## Crystals of three elements compared by band gaps

For 7 crystals of three elements we calculated the band gaps with AM05, running SIESTA 5.4.2, and the results are summarised below. The crystal structures had been relaxed beforehand with HSE06. Note on the columns: the mean atomic mass is taken from the formula, not calculated.

| crystal | structure | band gap (eV) | mean atomic mass (u) |
|---|---|---|---|
| BaReF6 | R-3m | 1.46 | 55 |
| Si6GeC5 | P31m | 1.45 | 25 |
| Mg2PN3 | Cmc2_1 | 3.79 | 20 |
| Si2GeC | Cm | 0.81 | 35 |
| CaReF6 | R-3m | 1.44 | 43 |
| ZrSnO4 | Pmmm | 1.73 | 46 |
| Al2TeSe2 | P1 | 2.17 | 68 |

The mean atomic mass and the band gap do not appear to be related here in any clear way. The largest band gap belongs to Mg2PN3 (3.79 eV), the smallest band gap to Si2GeC (0.81 eV).